**Mean nearest-neighbour distance and minimum direct gap across a set of films that contain germanium**

This table covers 12 films that contain germanium. For each crystal it gives mean nearest-neighbour distance and minimum direct gap. The values come from PBEsol calculations run in Quantum ESPRESSO.

```
crystal           crystal structure    film  mean nearest-neighbour distance (Å)  minimum direct gap (eV)
Sc2GeTe2Se2(100)               Imm2  14.0 Å                                 2.66                    0.566
Si3GeO8(010)                   Immm   9.0 Å                                 1.75                    3.045
MgGeN2(010)                  Pna2_1   6.6 Å                                 1.86                    2.122
GeO2(100)                  P4_12_12  10.0 Å                                 1.75                    3.229
SiGeO4(100)                    Cmmm   6.1 Å                                 1.74                    3.275
GeSnO4(100)                    Cmmm   6.5 Å                                 1.89                    1.186
GeSnPbC(11-20)                 P3m1   8.1 Å                                 2.29                    0.476
TiGeO4(001)                  I4_1/a   7.7 Å                                 1.81                    2.971
Co2GeSeS2(001)                 P2_1  11.1 Å                                 2.21                    0.261
ZnGeO3(11-20)                   R3c  10.1 Å                                 1.85                    1.159
MgGeO3(001)                    Pnma   7.4 Å                                 1.90                    1.872
HgGeSb2(11-20)                  R3m   4.5 Å                                 2.61                    0.503
```

The minimum direct gap is largest for SiGeO4(100) (3.275 eV) and smallest for Co2GeSeS2(001) (0.261 eV). The mean nearest-neighbour distance and the minimum direct gap mostly move in opposite directions. Where the mean nearest-neighbour distance is larger, the minimum direct gap is usually smaller. The tendency does not hold for every pair. For Sc2GeTe2Se2(100), the mean nearest-neighbour distance is larger than for Co2GeSeS2(001) (2.66 Å and 2.21 Å), but the minimum direct gap is larger (0.566 eV and 0.261 eV). Averaged over the 7 crystals that contain oxygen, the minimum direct gap is 2.391 eV. Averaged over the others, it is 0.786 eV.